# Calculated mean nearest-neighbour distance and longitudinal speed of sound for crystals of space group P-4m2

The table lists the mean nearest-neighbour distance and longitudinal speed of sound of 9 crystals of space group P-4m2, calculated with rev-vdW-DF2 in CP2K. Mean atomic masses come from the chemical formulas, not from the calculations.

```
crystal,mean nearest-neighbour distance (Å),mean atomic mass (u),longitudinal speed of sound (km/s)
Si2GeSn,2.5049,61.9,5.40
GaAlN2,1.9209,31.2,8.42
Hg2SeS,2.6302,128.1,2.93
GeC3,1.7322,27.2,10.33
SnC3,1.8181,38.7,7.32
SiC3,1.6969,16.0,13.82
GaInN2,2.0415,53.1,6.09
Zn2SeS,2.3921,60.4,4.73
Cd2SeS,2.6008,84.0,3.75
```

Crystals with a higher mean atomic mass tend to have a lower longitudinal speed of sound, though not in every case. One exception is Si2GeSn. It has a higher mean atomic mass than Zn2SeS, 61.9 u against 60.4 u, but a higher longitudinal speed of sound, 5.40 km/s against 4.73 km/s. The 3 crystals that contain carbon have a mean longitudinal speed of sound of 10.49 km/s. The others average 5.22 km/s.